Elastic constant C12, density and shear modulus of crystals of space group P-3m1

We ran LDA calculations in SIESTA for 7 crystals of space group P-3m1 and report their elastic constant C12, density and shear modulus in the following table.

\begin{tabular}{lrrr}
\hline
crystal & C12 (GPa) & density (g/cm³) & shear modulus (GPa) \\
\hline
Pb3Te2Se & 25 & 8.4 & 30.2 \\
BaNa2S2 & 26 & 3.2 & 23.4 \\
MgCd2F6 & 104 & 5.8 & 34.0 \\
Sc2InN3 & 121 & 6.0 & 133.5 \\
Sc2AlN3 & 130 & 4.4 & 171.1 \\
Sc2GaN3 & 140 & 5.4 & 127.2 \\
TiMoN2 & 216 & 7.5 & 239.5 \\
\hline
\end{tabular}

TiMoN2 has the highest shear modulus in the table, 239.5 GPa, and BaNa2S2 the lowest, 23.4 GPa. As a rule, the shear modulus tends to be higher where the elastic constant C12 is higher. Against the tendency, the shear modulus of BaNa2S2 is lower than that of Pb3Te2Se (23.4 GPa against 30.2 GPa), even though BaNa2S2 has the higher elastic constant C12 (26 GPa against 25 GPa).